**Films with (0001) faces that contain nickel: calculated density of states near the Fermi level, work function and mean nearest-neighbour distance**

The table below lists the density of states near the Fermi level, work function and mean nearest-neighbour distance of 16 films with (0001) faces that contain nickel, calculated with PBE in VASP.

```
crystal         crystal structure                     film  DOS within 0.2 eV of the Fermi level (states/eV per atom)  work function (eV)  mean nearest-neighbour distance (Å)
Mg3Ni2O5(0001)                  –  11 Å, Ni at the surface                                                      0.374               4.813                                2.034
Fe3Ni2(0001)                    –   8 Å, Fe at the surface                                                      1.358               3.795                                2.350
Fe2Ni2W(0001)                   –    8 Å, W at the surface                                                      1.122               3.713                                2.353
Fe2Ni(0001)                 P-3m1                    4.9 Å                                                      0.887               4.087                                2.362
Fe4CoNi2(0001)               R-3m                   11.5 Å                                                      0.961               3.932                                2.370
Ga3Ni2(0001)                P-3m1                    9.8 Å                                                      0.387               4.279                                2.446
Ni(0001)                      hcp                   14.3 Å                                                      2.084               5.065                                2.475
Al3Ni2(0001)                    –  12 Å, Ni at the surface                                                      0.610               4.573                                2.477
Fe2Ni9Pt(0001)              P-3m1                    6.2 Å                                                      1.274               5.050                                2.519
NiRu(0001)                      –   9 Å, Ni at the surface                                                      1.528               4.784                                2.534
NiRhIr(0001)                    –  13 Å, Rh at the surface                                                      1.452               5.199                                2.572
CoNiRe6(0001)                   –   9 Å, Co at the surface                                                      0.978               5.294                                2.589
NiRe3(0001)                     –   9 Å, Ni at the surface                                                      0.622               5.320                                2.590
NiPdRe6(0001)                   –   9 Å, Pd at the surface                                                      0.562               5.303                                2.603
NiPtRe6(0001)                   –   9 Å, Pt at the surface                                                      0.592               5.385                                2.610
In3Ni2(0001)                P-3m1                   10.7 Å                                                      0.529               4.121                                2.664
```

There is a general trend for the mean nearest-neighbour distance and the work function to rise together, although it does not hold for every crystal. The rule does not hold for every pair. Although In3Ni2(0001) has the larger mean nearest-neighbour distance (2.664 Å, compared with 2.475 Å for Ni(0001)), its work function of 4.121 eV is smaller than the 5.065 eV of Ni(0001). In3Ni2(0001) has the largest mean nearest-neighbour distance in the set, at 2.664 Å, while the smallest mean nearest-neighbour distance belongs to Mg3Ni2O5(0001), at 2.034 Å.